We ran PBE+rVV10L calculations in VASP 6.6.1 for 11 crystals with the fcc structure. The table shows the resulting lattice parameter a, shear modulus, density and bulk modulus.

| crystal | a (Å) | shear modulus (GPa) | density (g/cm³) | bulk modulus (GPa) |
|---|---|---|---|---|
| Ru | 3.7987 | 196.05 | 12.2 | 319.5 |
| Sn | 4.7920 | 5.76 | 7.2 | 50.3 |
| Co | 3.5055 | 106.67 | 9.1 | 220.7 |
| Au | 4.1342 | 21.05 | 18.5 | 151.7 |
| Ni | 3.5024 | 97.98 | 9.1 | 205.9 |
| Pt | 3.9541 | 58.86 | 21.0 | 261.9 |
| Ag | 4.1117 | 30.89 | 10.3 | 101.8 |
| Fe | 3.4692 | 147.11 | 8.9 | 216.9 |
| Cu | 3.6151 | 53.42 | 8.9 | 147.4 |
| Rh | 3.8154 | 161.36 | 12.3 | 270.3 |
| Pd | 3.9196 | 47.74 | 11.7 | 181.0 |

Of all crystals in the table, Ru has the highest bulk modulus (319.5 GPa). Sn has the lowest bulk modulus (50.3 GPa). Crystals with a higher bulk modulus tend to have a higher shear modulus as well. The trend is not strict. For Pt the bulk modulus is 261.9 GPa, for Fe it is 216.9 GPa. So Pt has the higher bulk modulus. But the shear modulus of Pt (58.86 GPa) is lower than that of Fe (147.11 GPa).